For 11 crystals of space group Im-3m, the table shows density and mean nearest-neighbour distance. These are results of PET-OMAD-S calculations run in UPET 0.3.1. Unlike the other columns, mean atomic mass follows from the formula alone.

```
crystal,density (g/cm³),mean atomic mass (u),mean nearest-neighbour distance (Å)
Li3W4O12,6.906,49.90,2.045
Na3W4O12,7.181,52.44,2.053
Y3Al4Ni,4.431,54.17,2.976
K3W4O12,7.354,54.98,2.072
Sc4Co7Ge6,7.376,60.48,2.481
Sc4AgRh3,7.367,74.55,2.795
Mg3CdAg4,7.209,77.10,2.847
Mg4TlAg3,6.870,78.15,2.906
AgSe3,7.016,86.20,2.732
LiLa3Ag4,7.102,106.89,3.190
Cs3RbPb4Br12,4.663,113.59,3.178
```

The mean nearest-neighbour distance and the mean atomic mass broadly rise together in this table. One exception: Y3Al4Ni has a larger mean nearest-neighbour distance than AgSe3, 2.976 Å against 2.732 Å, but a lower mean atomic mass, 54.17 u against 86.20 u. LiLa3Ag4 has the largest mean nearest-neighbour distance in the table, at 3.190 Å, and Li3W4O12 the smallest, at 2.045 Å. The mean nearest-neighbour distance increases step by step in Li3W4O12 2.045 Å, Na3W4O12 2.053 Å, K3W4O12 2.072 Å, a series in which one element descends one group.